We calculated the substitution energy, maximum gap near the Fermi level, distance to the site's neighbours and change in volume per atom of 14 bismuth-doped crystals with r2SCAN, using the unnamed code. The values are collected below.

```
crystal      crystal structure                      defect  substitution energy (eV)  max. gap near the Fermi level (eV)  mean distance to neighbours (Å)  change in volume (%)
Sb4Te4SeS                   P1  Bi-doped, cell of 30 atoms                     0.421                                0.41                             3.03                  −0.9
BaAu2SnS4               C222_1  Bi-doped, cell of 32 atoms                     1.399                                1.11                             2.67                   0.3
MgCd2Hg2Te5              I-4m2  Bi-doped, cell of 30 atoms                     1.418                                0.35                             2.83                   0.5
Ga4GeSb2Se               I-42m  Bi-doped, cell of 40 atoms                     0.554                                0.24                             2.69                   0.5
CaWO4                   I4_1/a  Bi-doped, cell of 48 atoms                     7.063                                3.89                             2.45                   0.6
SiGe               zinc blende  Bi-doped, cell of 54 atoms                     1.655                                0.53                             2.68                   1.5
Ag2O3                     Fdd2  Bi-doped, cell of 30 atoms                    −2.476                                0.38                             2.22                   1.7
ScTaO4                    P2/c  Bi-doped, cell of 24 atoms                     8.188                                2.73                             2.10                   2.0
SnPb3O6                    R-3  Bi-doped, cell of 40 atoms                     2.595                                0.69                             2.14                   2.6
CdSe               zinc blende  Bi-doped, cell of 32 atoms                     2.487                                1.26                             2.85                   2.8
MgHfIn2O6                P-3m1  Bi-doped, cell of 40 atoms                     3.157                                1.04                             2.41                   2.9
BeCd3S4                  P-43m  Bi-doped, cell of 32 atoms                     3.604                                0.83                             2.49                   2.9
AgCSN                     Pnnm  Bi-doped, cell of 32 atoms                     2.087                                1.73                             2.23                   3.4
GeSnO4                    Cmmm  Bi-doped, cell of 24 atoms                     3.198                                0.81                             2.17                   6.8
```

The substitution energy is highest for Bi-doped ScTaO4 and lowest for Bi-doped Ag2O3, with values of 8.188 eV and −2.476 eV. Crystals with a larger maximum gap near the Fermi level mostly have a higher substitution energy as well. Bi-doped BaAu2SnS4 goes against this tendency. Its maximum gap near the Fermi level is larger than that of Bi-doped SnPb3O6 (1.11 eV against 0.69 eV), yet its substitution energy is lower (1.399 eV against 2.595 eV). A further case is Bi-doped AgCSN against Bi-doped BeCd3S4: maximum gap near the Fermi level of 1.73 eV for Bi-doped AgCSN and 0.83 eV for Bi-doped BeCd3S4, so Bi-doped AgCSN has the larger maximum gap near the Fermi level, whereas the substitution energy of Bi-doped AgCSN is lower (2.087 eV against 3.604 eV).

Only neutral defects are considered. Their energies assume atoms are exchanged with the pure elements.